Overview of crystals that contain aluminium with calculated shear modulus, elastic constant C12 and mean nearest-neighbour distance

We calculate the shear modulus, elastic constant C12 and mean nearest-neighbour distance of 10 crystals that contain aluminium with MACE-MPA-0, using MACE, and collect the values in the table below.

```
crystal     structure  shear modulus (GPa)  C12 (GPa)  mean nearest-neighbour distance (Å)
AlIn2Bi3         P3m1                   11         26                               2.8606
AlInSe3          R-3c                   12         73                               2.5812
Cr2AlSbSe6         R3                   24         28                               2.5810
AlGaIn2S6       P-6m2                   31         80                               2.4511
AlP              Pa-3                   41         56                               2.3281
GdAlHg       P6_3/mmc                   43         41                               2.8890
ScAlCu2O4       P-3m1                   49         75                               1.9060
Al3FePt4         P3m1                   51        133                               2.5688
TiAlNiCu        F-43m                   60        131                               2.5795
Al2O3            R-3c                  144        155                               1.8726
```

Al2O3 marks the lower end of the mean nearest-neighbour distance values with 1.8726 Å, and GdAlHg the upper end with 2.8890 Å. Crystals with a higher elastic constant C12 mostly have a smaller mean nearest-neighbour distance. The tendency does not hold between Al3FePt4 and ScAlCu2O4: the elastic constant C12 is 133 GPa for Al3FePt4 and 75 GPa for ScAlCu2O4, but the mean nearest-neighbour distance is 2.5688 Å for Al3FePt4 and 1.9060 Å for ScAlCu2O4, so Al3FePt4 has the larger mean nearest-neighbour distance.